The following 8 films with (100) faces were calculated with PBEsol in SIESTA 5.4.2, and the table reports their minimum direct gap and ionisation energy. Structural relaxation was carried out beforehand with HSE06, and the resulting structures were used without further change.

```
crystal           crystal structure    film  minimum direct gap (eV)  ionisation energy (eV)
InAg2BS4(100)                   I-4   5.5 Å                    1.254                     5.3
CdAg2SiTe4(100)               I-42m   6.3 Å                    1.672                     5.1
Zn3Hg2Se5(100)                 Imm2   4.1 Å                    2.143                     5.8
LaZnPO(100)                  P4/nmm   6.0 Å                    0.931                     3.7
GaAg2BS4(100)                   I-4   5.5 Å                    1.755                     5.2
MgSn2Pb2Se5(100)               Imm2   8.3 Å                    1.126                     4.4
Sr2MgSb2(100)                Cmc2_1   4.7 Å                    0.752                     3.4
Ag2SiSe3(100)                Cmc2_1  12.0 Å                    1.307                     5.3
```

The minimum direct gap is largest for Zn3Hg2Se5(100) and smallest for Sr2MgSb2(100), with values of 2.143 eV and 0.752 eV respectively. There is a general tendency for the minimum direct gap to increase along with the ionisation energy, with some departures from it. A case that does not fit is the comparison of InAg2BS4(100) (ionisation energy 5.3 eV, minimum direct gap 1.254 eV) with CdAg2SiTe4(100) (ionisation energy 5.1 eV, minimum direct gap 1.672 eV), where the higher ionisation energy is accompanied by a smaller minimum direct gap.